All values in this table were calculated with rigid-ion Morse, using LAMMPS. It covers the surface energy and mean nearest-neighbour distance of 7 films that contain zirconium.

| crystal | crystal structure | film | surface energy (J/m²) | mean nearest-neighbour distance (Å) |
|---|---|---|---|---|
| ZrGeO4(100) | I-4m2 | 7.7 Å | 1.8 | 1.872 |
| Sr2ZrSnO6(100) | P4/mbm | 5.8 Å | 1.6 | 2.103 |
| Li2ZrO3(010) | C2/c | 4.5 Å | 3.1 | 2.046 |
| ZrSi3O8(100) | Cmmm | 9.1 Å | 2.0 | 1.745 |
| ZrSiO4(100) | I-4m2 | 7.5 Å | 1.7 | 1.794 |
| ZrO2(110) | I4_1/amd | 7.1 Å | 2.7 | 2.042 |
| SrZrO3(100) | Pnma | 11.6 Å | 1.9 | 2.160 |

The data showed no consistent trend between the mean nearest-neighbour distance and the surface energy. The mean nearest-neighbour distance was largest for SrZrO3(100) (2.160 Å) and smallest for ZrSi3O8(100) (1.745 Å).